For 10 crystals that contain bismuth, the density of states near the Fermi level and formation energy were calculated with PBEsol in GPAW 26.7.0. The results are given in the following table.

```
crystal	structure	DOS within 0.2 eV of the Fermi level (states/eV per atom)	formation energy (eV/atom)
Lu3CoPt2Bi3	Imm2	0.52	-0.79
Ag4Bi3Sb	P-6m2	0.44	0.07
LaTi2BiO6	R32	0.41	-2.70
CuAuBi	P4/nmm	0.36	0.05
TiAlBi2O6	R3	0.33	-2.10
SiPbBi2	P3m1	0.28	0.35
AuBiS2	Amm2	0.21	-0.11
TiPb2BiO6	Fm-3m	0.20	-1.58
CuBiO2	P4mm	0.18	-0.73
LiZn4Bi2P	P4/mmm	0.18	0.07
```

The values of formation energy do not follow those of density of states near the Fermi level in any recognizable pattern here. For the 3 crystals in the table that contain titanium, the mean formation energy amounts to -2.13 eV/atom. The remaining crystals average -0.16 eV/atom.